### Calculated net spin moment per atom and volume per atom for crystals that contain manganese

Below are 10 crystals that contain manganese with their net spin moment per atom and volume per atom. All values were calculated in Quantum ESPRESSO 7.5 at the PBEsol level.

```
crystal	net moment per atom (μB)	volume per atom (Å³)
MnGeO3 (R-3)	0.00	10.364
MnAl4Co2Ni (P4/mmm)	0.13	11.592
Rb2MnHgF6 (Fm-3m)	0.30	19.214
Mn3Pt (Cu3Au type)	0.41	11.567
Mn3In2Ru3C2 (P-4m2)	0.59	12.569
ScMnO3 (P6_3/mmc)	0.75	10.883
MnNiSb (half-Heusler)	1.33	16.426
MnPtAs (P4_2/mmc)	1.46	17.656
Mn3Fe5 (Cmm2)	1.63	10.761
Mn3Fe5 (Im-3m)	1.70	10.707
```

The largest volume per atom in the table is that of Rb2MnHgF6 (19.214 Å³), the smallest that of MnGeO3 (10.364 Å³). The volume per atom does not follow the net spin moment per atom in any obvious way across these crystals.